Volume per atom, elastic constant C12 and elastic constant C11 for a set of crystals of four elements

This entry records calculated volume per atom, elastic constant C12 and elastic constant C11 for 6 crystals of four elements. All values were obtained with Stillinger-Weber as implemented in LAMMPS 22 Jul 2025.

| crystal | structure | volume per atom (Å³) | C12 (GPa) | C11 (GPa) |
|---|---|---|---|---|
| Hg5Te2Se2S | R3m | 29.552 | 38 | 70.90 |
| ZnCd5SeS5 | P3m1 | 24.406 | 39 | 119.74 |
| Zn2Cd4Se5S | P3m1 | 25.447 | 40 | 110.84 |
| Cd5Hg3SeS7 | P3m1 | 25.293 | 41 | 109.02 |
| Zn4HgTe2Se3 | R3m | 25.767 | 56 | 114.88 |
| Zn4TeSeS2 | I-42m | 22.829 | 64 | 117.99 |

Of the crystals in the table, Hg5Te2Se2S has the largest volume per atom (29.552 Å³) and Zn4TeSeS2 the smallest (22.829 Å³). On the whole, the volume per atom is smaller where the elastic constant C11 is higher, though the tendency is not strict. The tendency does not hold for Zn4HgTe2Se3 and Cd5Hg3SeS7. Although the elastic constant C11 of Zn4HgTe2Se3 is higher (114.88 GPa, compared with 109.02 GPa), its volume per atom of 25.767 Å³ is larger than the 25.293 Å³ of Cd5Hg3SeS7. Averaged over the 3 crystals that contain mercury, the volume per atom is 26.871 Å³. For the others the average is 24.227 Å³.